For this report, 6 crystals of space group R32 that contain sulfur were studied. Their band gap, lattice parameter a and bulk modulus, as calculated with PBE in VASP, are shown in the table.

<table>
<tr><th>crystal</th><th>band gap (eV)</th><th>a (Å)</th><th>bulk modulus (GPa)</th></tr>
<tr><td>V3S2</td><td>0.000</td><td>5.1770</td><td>149.1</td></tr>
<tr><td>In4Se3S3</td><td>0.000</td><td>6.8371</td><td>62.5</td></tr>
<tr><td>GaInS3</td><td>0.172</td><td>6.4506</td><td>76.4</td></tr>
<tr><td>AlInS3</td><td>1.288</td><td>6.3864</td><td>82.9</td></tr>
<tr><td>CaZrS3</td><td>1.495</td><td>6.8101</td><td>66.3</td></tr>
<tr><td>CaHfS3</td><td>1.735</td><td>6.7799</td><td>68.8</td></tr>
</table>

The crystal that comes first when sorted by lattice parameter a comes last when sorted by bulk modulus, and this reversal holds for the whole table without exception. Of the crystals in the table, In4Se3S3 has the largest lattice parameter a, at 6.8371 Å, and V3S2 has the smallest lattice parameter a, at 5.1770 Å.